**Data memo: volume per atom and formation energy of crystals that contain zinc**

Scope: 12 crystals that contain zinc. Quantities: volume per atom and formation energy. Method: PBE+U, run in VASP 6.6.1. Mean atomic mass is derived from the formula, not from the calculations.

```
crystal      structure  volume per atom (Å³)  formation energy (eV/atom)  mean atomic mass (u)
Mg2ZnCo2O5          P1                   9.8                      -2.065                  31.2
BaMn4Zn3O12       Im-3                  10.6                      -1.862                  37.3
LiZnNiF6         P-31c                  10.9                      -2.436                  27.2
ScMn3ZnO8       P6_3mc                  11.1                      -2.260                  31.0
Zn8CoNiO10          Cm                  12.4                      -1.652                  40.0
Na3ZnFe2F9      P4/mmm                  13.8                      -2.685                  27.8
Na4ZnFe3F12      Im-3m                  13.8                      -2.681                  27.6
Pr2GdZn9Ni6     P6/mmm                  16.2                      -0.371                  76.6
CsVZnF6           Imma                  16.8                      -3.050                  40.4
CsZn3CoF9        P-6c2                  19.5                      -2.595                  39.9
Gd3Zn4Ge4         Immm                  19.9                      -0.475                  93.1
EuZnBr4         I4_1/a                  31.0                      -1.823                  89.5
```

The volume per atom ranges from 9.8 Å³ for Mg2ZnCo2O5 to 31.0 Å³ for EuZnBr4. Most crystals with a larger volume per atom also show a higher mean atomic mass. One exception is Na4ZnFe3F12 against BaMn4Zn3O12: Na4ZnFe3F12 has the larger volume per atom (13.8 Å³ against 10.6 Å³), yet its mean atomic mass is lower (27.6 u against 37.3 u). Mean volume per atom: 11.0 Å³ for the 4 crystals that contain oxygen, 17.7 Å³ for the rest. The calculations do not address whether these crystals can all be made. Some have not been made.